**Results for point defects in crystals that contain silver: change in volume per atom and distance to the site's neighbours**

Each of the 9 point defects in crystals that contain silver in the table was calculated with EAM in LAMMPS, and the rows give the resulting change in volume per atom and distance to the site's neighbours.

```
crystal    crystal structure                                           defect  change in volume (%)  mean distance to neighbours (Å)
Ta2Al5Ag              P4/mmm                       Pb-doped, cell of 32 atoms                   5.0                            3.091
Cu3Ag                 P4/mmm  8.33% Au, −2% biaxial strain in the (001) plane                   2.1                            2.699
Ta2Cu3Ag                P3m1                                            25% W                   0.4                            2.822
Ag                       fcc                                         12.5% Pd                  −2.2                            2.871
AgAu3             Cu3Au type                       Pd-doped, cell of 32 atoms                  −0.3                            2.850
Ag6Au7                  R-3m                       Pb-doped, cell of 52 atoms                   1.0                            3.212
Al5Cu2Ag5               P3m1                                         6.67% Pb                   3.6                            3.160
AgPt3             Cu3Au type                       Fe-doped, cell of 32 atoms                  −0.9                            2.714
Cu4Ag3Pt                Pmm2                                         12.5% Pd                   1.1                            2.717
```

The distance to the site's neighbours spans from 2.699 Å for Cu3Ag with 8.33% Au to 3.212 Å for Pb-doped Ag6Au7. For this set of crystals, knowing the change in volume per atom says little about the distance to the site's neighbours.